## Calculated elastic constant C13 and shear modulus for crystals of space group P4/mmm that contain silicon

For 16 crystals of space group P4/mmm that contain silicon, the elastic constant C13 and shear modulus were calculated at the SevenNet-l3i5 level using SevenNet. The results are collected in the following table.

| crystal | C13 (GPa) | shear modulus (GPa) |
|---|---|---|
| La2ZnSiO6 | 118 | 77.25 |
| Ca6SiSnO2 | 41 | 34.75 |
| Mg4SiGe | 40 | 24.48 |
| Ni3RuSi8 | 169 | 25.34 |
| CoWSi4 | 187 | 42.07 |
| La2MgSiO6 | 116 | 100.02 |
| NaLaSi2O6 | 147 | 92.07 |
| TiCd2SiO6 | 153 | 81.63 |
| TiNiSi2 | 111 | 51.13 |
| CoPtSi4 | 152 | 35.45 |
| FeSi2 | 160 | 61.77 |
| TiCo2RuSi8 | 126 | 33.81 |
| Ni3PtSi8 | 155 | 22.20 |
| LaSiB12 | 66 | 46.12 |
| TiZn2SiO6 | 141 | 80.48 |
| BaAl4Si3 | 33 | 7.82 |

The shear modulus ranges from 7.82 GPa for BaAl4Si3 to 100.02 GPa for La2MgSiO6. Plotting the elastic constant C13 against the shear modulus for these entries gives no recognizable trend. Split the table into the 6 crystals that contain oxygen and the rest. The mean shear modulus is 77.70 GPa for the first group and 35.02 GPa for the second.